Effective electron mass and minimum direct gap of crystals of four elements

We look at the effective electron mass and minimum direct gap of 7 crystals of four elements. The numbers are calculated, not measured. The method is PBE+rVV10L, and the program is VASP 6.6.1. The crystal structures were relaxed beforehand with PBE+D3(BJ). The column for mean atomic mass comes from the chemical formula alone.

```
crystal           electron mass (mₑ)  mean atomic mass (u)  minimum direct gap (eV)
GaIn3Se3S (P3m1)                 0.1                    85                    0.396
Bi3SbTe3Se3 (Pm)                 0.1                   137                    0.309
YBi2SbS6 (Cm)                    0.3                    82                    1.124
WMoTe2Se2 (P3m1)                 0.5                   115                    1.205
YAgI2F2 (R3m)                    0.5                    81                    0.874
Sc3SbTe3Se3 (Pm)                 0.8                    88                    0.866
LiYI2F2 (R3m)                    2.8                    65                    1.584
```

A larger minimum direct gap usually means a larger effective electron mass in this table. The link is a tendency, not an exact one. An exception appears with YBi2SbS6 and Sc3SbTe3Se3. Of the two, YBi2SbS6 has the larger minimum direct gap: 1.124 eV versus 0.866 eV. Its effective electron mass, however, is smaller: 0.3 mₑ versus 0.8 mₑ. Split the table into two groups. The 4 crystals that contain selenium average 0.4 mₑ in effective electron mass. The rest average 1.2 mₑ. Calculations of this kind do not show whether all of these crystals can be made. Some of them exist only on paper.